## Mean nearest-neighbour distance, Young's modulus, bulk modulus and minimum optical phonon frequency of crystals of space group Cmm2

Using MACE-MPA-0+D3(BJ) in MACE 0.3.16, we calculated the mean nearest-neighbour distance, Young's modulus, bulk modulus and minimum optical phonon frequency of 8 crystals of space group Cmm2, and the results are listed below.

\begin{tabular}{lrrrr}
\hline
crystal & mean nearest-neighbour distance (Å) & Young's modulus (GPa) & bulk modulus (GPa) & min. optical phonon at Γ (cm⁻¹) \\
\hline
Si2GeSnO8 & 1.8187 & 371.7 & 243.9 & 173.5 \\
SiGe2SnO8 & 1.8566 & 333.5 & 225.5 & 148.4 \\
HfGe2SnO8 & 1.9378 & 262.1 & 194.8 & 108.0 \\
ZrHfSn2O8 & 2.0825 & 220.6 & 189.2 & 99.3 \\
ZrHfGe2O8 & 1.9418 & 247.3 & 192.6 & 94.3 \\
NbCu3Te2S2 & 2.3958 & 65.5 & 42.5 & 62.7 \\
BeCd3Se2S2 & 2.3178 & 51.9 & 58.8 & 40.9 \\
MgCd3Se2S2 & 2.5205 & 34.9 & 50.4 & 37.2 \\
\hline
\end{tabular}

A larger mean nearest-neighbour distance mostly comes with a lower Young's modulus in this table, though not in every case. Exceptions exist. For NbCu3Te2S2, the mean nearest-neighbour distance is 2.3958 Å and the Young's modulus 65.5 GPa, for BeCd3Se2S2 they are 2.3178 Å and 51.9 GPa, so the mean nearest-neighbour distance of NbCu3Te2S2 is larger while its Young's modulus is higher. For mean nearest-neighbour distance, the extremes are MgCd3Se2S2 (2.5205 Å), with the largest value, and Si2GeSnO8 (1.8187 Å), with the smallest value.